Below are 17 crystals that contain oxygen with their minimum optical phonon frequency and Debye temperature. The values come from rigid-ion Morse calculations in LAMMPS 22 Jul 2025.

| crystal | structure | min. optical phonon at Γ (cm⁻¹) | elastic Debye temperature (K) |
|---|---|---|---|
| CaZn3O4 | P-43m | 154 | 292 |
| MgZnO2 | P3m1 | 136 | 419 |
| Li8TiGeO8 | Amm2 | 112 | 588 |
| SiSn3O8 | R-3 | 110 | 616 |
| Ba3ZrSn2O9 | P-3m1 | 106 | 507 |
| ZnSiO3 | Pnma | 106 | 750 |
| MgTiGeO5 | Amm2 | 104 | 655 |
| MgZn6O7 | Cm | 97 | 388 |
| Zn4SiSnO8 | I-4 | 95 | 368 |
| Mg4Zn3O7 | R3m | 77 | 711 |
| MgZn4O5 | P6_3mc | 34 | 397 |
| TiO2 | P3_121 | 24 | 350 |
| Ba4CaO5 | I4/m | −83 | 295 |
| LiScO2 | R-3m | −98 | 598 |
| SrCa2O3 | Immm | −129 | 343 |
| BaCaZr2O6 | Fm-3m | −151 | 600 |
| Sr3ZnO4 | Pm-3m | −238 | 394 |

No consistent trend connects the minimum optical phonon frequency with the Debye temperature in the table. At 154 cm⁻¹, the minimum optical phonon frequency of CaZn3O4 is the highest in the table. That of Sr3ZnO4, −238 cm⁻¹, is the lowest. Any negative number among the tabulated phonon frequencies represents an imaginary frequency. Hence the structure is not stable in this arrangement.